**Maximum gap near the Fermi level, distance to the site's neighbours and change in volume per atom for a set of point defects in crystals that contain yttrium**

All maximum gap near the Fermi level, distance to the site's neighbours and change in volume per atom values in the following table come from PBEsol calculations in GPAW. The table covers 7 point defects in crystals that contain yttrium.

\begin{tabular}{lrrrrr}
\hline
crystal & crystal structure & defect & max. gap near the Fermi level (eV) & mean distance to neighbours (Å) & change in volume (\%) \\
\hline
YPtSb & half-Heusler & 25\% Ge & 0.452 & 2.78 & -1.6 \\
LiYSe2 & R-3m & 25\% Zr & 1.029 & 2.73 & -3.5 \\
NaYS2 & R-3m & 25\% Cd & 1.586 & 2.85 & -1.1 \\
YVO4 & I4\_1/amd & Ti-doped, cell of 36 atoms & 2.851 & 1.80 & 1.1 \\
Y2Ti2O7 & Fd-3m & S-doped, cell of 44 atoms & 3.026 & 2.50 & 5.6 \\
LuYTa2O8 & C2 & 12.5\% F & 3.366 & 2.11 & 1.0 \\
YAlO3 & R-3c & 25\% Cd & 4.246 & 2.19 & 11.5 \\
\hline
\end{tabular}

Of all entries, YAlO3 with 25% Cd has the largest change in volume per atom, at 11.5 %, and LiYSe2 with 25% Zr the smallest, at -3.5 %. I see a tendency for change in volume per atom and maximum gap near the Fermi level to go up together, with some exceptions. Among the exceptions I count YPtSb with 25% Ge and LiYSe2 with 25% Zr. Here the crystal with the larger change in volume per atom, YPtSb with 25% Ge (-1.6 % against -3.5 %), has the smaller maximum gap near the Fermi level (0.452 eV against 1.029 eV). The 4 crystals that contain oxygen have a mean change in volume per atom of 4.8 %. For the others the mean is -2.1 %.